We ran WC calculations in SIESTA for 12 crystals of two elements. The table gives the resulting minimum optical phonon frequency, volume per atom, minimum direct gap and maximum zone-centre phonon frequency without LO shift for each of them.

\begin{tabular}{lrrrrr}
\hline
crystal & structure & min. optical phonon at Γ (cm⁻¹) & volume per atom (Å³) & minimum direct gap (eV) & max. phonon at Γ, no LO shift (cm⁻¹) \\
\hline
Si3N4 & I-43d & 269.6 & 9.71 & 4.027 & 921.6 \\
AlN & wurtzite & 235.5 & 10.54 & 4.211 & 716.8 \\
CaC2 & P-1 & 226.6 & 15.59 & 2.121 & 1834.9 \\
La2O3 & P-3m1 & 110.2 & 16.09 & 3.896 & 441.0 \\
AlP & wurtzite & 98.3 & 20.77 & 2.319 & 438.8 \\
HfO2 & P4\_2/mnm & 94.7 & 12.41 & 3.817 & 802.8 \\
HfO2 & rutile & 94.0 & 12.41 & 3.815 & 799.3 \\
Ge3N4 & P6\_3/m & 86.7 & 12.66 & 1.849 & 873.2 \\
SnO2 & P4\_2/mnm & 67.0 & 12.44 & 0.446 & 729.0 \\
SnO2 & rutile & 51.3 & 12.58 & 0.300 & 721.9 \\
Li2O & Pn-3m & -26.2 & 12.08 & 3.093 & 745.0 \\
NiF2 & rutile & -28.0 & 10.94 & 1.194 & 495.5 \\
\hline
\end{tabular}

Crystals with a larger minimum direct gap mostly have a higher minimum optical phonon frequency as well, though the trend is not strict. An exception to this trend shows up with HfO2 (P4_2/mnm) and CaC2. Although HfO2 (P4_2/mnm) has the larger minimum direct gap of the two (3.817 eV against 2.121 eV), its minimum optical phonon frequency is lower, at 94.7 cm⁻¹ against 226.6 cm⁻¹. The minimum direct gap spans from 0.300 eV for SnO2 (rutile) up to 4.211 eV for AlN. The table lists the phonon frequencies, with imaginary frequencies written as negative numbers. An imaginary frequency means the structure would not stay in this form.